How films that contain silicon compare in mean nearest-neighbour distance and work function

Using LDA as implemented in the unnamed plane-wave code, we computed the mean nearest-neighbour distance and work function of 8 films that contain silicon, and the table shows them side by side.

| crystal | crystal structure | film | mean nearest-neighbour distance (Å) | work function (eV) |
|---|---|---|---|---|
| Pa3Si2C4(001) | – | 9 Å, Si at the surface | 1.904 | 5.185 |
| Pt2SiGe(010) | Pmc2_1 | 17.9 Å | 2.399 | 4.923 |
| NiSiAs(110) | half-Heusler | 7.9 Å | 2.312 | 4.908 |
| RuSi(001) | P2_13 | 9.3 Å | 2.383 | 4.893 |
| Ti2Ta3WSi6(100) | – | 10 Å, W at the surface | 2.507 | 4.551 |
| Ni4Si2GeSn(100) | – | 9 Å, Sn at the surface | 2.311 | 4.539 |
| WMoSi4(100) | Cmmm | 6.7 Å | 2.530 | 4.500 |
| ThPd2Si2(100) | I4/mmm | 6.3 Å | 2.518 | 4.330 |

Across the table, mean nearest-neighbour distances run from 1.904 Å for Pa3Si2C4(001) to 2.530 Å for WMoSi4(100). In most rows, work function and mean nearest-neighbour distance pull in opposite directions: a larger work function usually comes with a smaller mean nearest-neighbour distance. One pair that goes against it is Pt2SiGe(010) and Ni4Si2GeSn(100). Although Pt2SiGe(010) has the larger work function, 4.923 eV compared with 4.539 eV, its mean nearest-neighbour distance of 2.399 Å is larger than the 2.311 Å of Ni4Si2GeSn(100).